We consider 10 crystals that contain indium. Their density of states near the Fermi level and Debye temperature, given in the table, are results of PBEsol calculations carried out in the unnamed code.

```
crystal    structure  DOS within 0.2 eV of the Fermi level (states/eV per atom)  elastic Debye temperature (K)
In4CoPd       P4/mmm                                                       0.61                         242.37
InCu2Au         P3m1                                                       0.26                         197.08
InCuAu2       P4/mmm                                                       0.29                         178.83
TmInAg2      Heusler                                                       2.57                         174.42
Ti2InW        P4/mmm                                                       0.66                         351.66
SrMg2InSn       I4mm                                                       0.26                         271.37
InCu2Sn        P-6m2                                                       0.33                         256.45
Y4InAgHg2       R-3m                                                       1.04                         208.08
ZnIn2       fluorite                                                       0.36                         161.62
In2Ni3Cu       P-6m2                                                       0.49                         345.34
```

The Debye temperature is highest for Ti2InW, which reaches 351.66 K, and lowest for ZnIn2, which has 161.62 K. In this table, the Debye temperature and the density of states near the Fermi level show no clear relation to each other.